Films that contain selenium compared by electron affinity, ionisation energy and band gap

Below are electron affinity, ionisation energy and band gap of 13 films that contain selenium. None of the values is measured. They were computed in PySCF with LDA. All crystal structures come from an earlier relaxation with PBEsol.

```
crystal,crystal structure,film,electron affinity (eV),ionisation energy (eV),band gap (eV)
Cd2SeS(11-20),P3m1,6.3 Å,4.2,6.1,1.826
ZnSe(10-10),wurtzite,10.3 Å,4.1,5.7,1.641
CdSe(110),zinc blende,6.5 Å,4.3,5.7,1.429
In2SeS(100),Pmn2_1,4.0 Å,4.6,5.7,1.134
Hg5Se4S(11-20),R3m,4.3 Å,4.4,5.6,1.128
Pb2SeS(11-20),R-3m,8.5 Å,3.8,4.9,1.028
PbSe(001),rock salt,18.3 Å,4.0,4.7,0.668
Ge2SnTe2Se(010),Cm,4.2 Å,4.1,4.8,0.657
SnSe(110),rock salt,8.4 Å,4.2,4.8,0.616
Sn3Se2S(10-10),P-3m1,7.2 Å,4.7,5.2,0.580
Hg2SeS(110),–,"9 Å, S at the surface",5.1,5.6,0.565
GePbSeS(100),Pmn2_1,10.2 Å,4.3,4.8,0.485
SnPbSeS(11-20),R3m,6.3 Å,4.3,4.6,0.288
```

Sorting by band gap roughly sorts by ionisation energy too. The crystals with a larger band gap mostly show a higher ionisation energy. PbSe(001) and Hg2SeS(110) form an exception. PbSe(001) has a larger band gap (0.668 eV against 0.565 eV). Its ionisation energy is lower all the same (4.7 eV against 5.6 eV). The 4 crystals that contain tin have a mean band gap of 0.535 eV. The others average 1.100 eV. The band gap spans from 0.288 eV for SnPbSeS(11-20) to 1.826 eV for Cd2SeS(11-20).